This file holds volume per atom and density of states near the Fermi level for 8 crystals of space group Pmmm. The values come from WC calculations run in SIESTA. The column for mean atomic mass is taken from the formula. No calculation was needed for it.

```
crystal      mean atomic mass (u)  volume per atom (Å³)  DOS within 0.2 eV of the Fermi level (states/eV per atom)
Na6CS                        22.8                26.747                                                        0.3
MoSnO4F2                     39.6                15.448                                                        0.2
MnFeCoNi                     57.1                10.539                                                        1.4
FeNi3                        58.0                10.651                                                        1.0
FeCo3                        58.2                10.689                                                        1.0
ZrVPd2Si4                    58.4                14.372                                                        0.5
ZrTi2TaSi4                   60.0                15.536                                                        0.6
Ti3TaSi2Ge2                  65.7                15.363                                                        0.6
```

Sorting by volume per atom roughly reverses the order by density of states near the Fermi level. Crystals with a larger volume per atom mostly have a lower density of states near the Fermi level. One exception is ZrTi2TaSi4. It has a larger volume per atom than ZrVPd2Si4 (15.536 Å³ against 14.372 Å³), but its density of states near the Fermi level is higher (0.6 states/eV per atom against 0.5 states/eV per atom).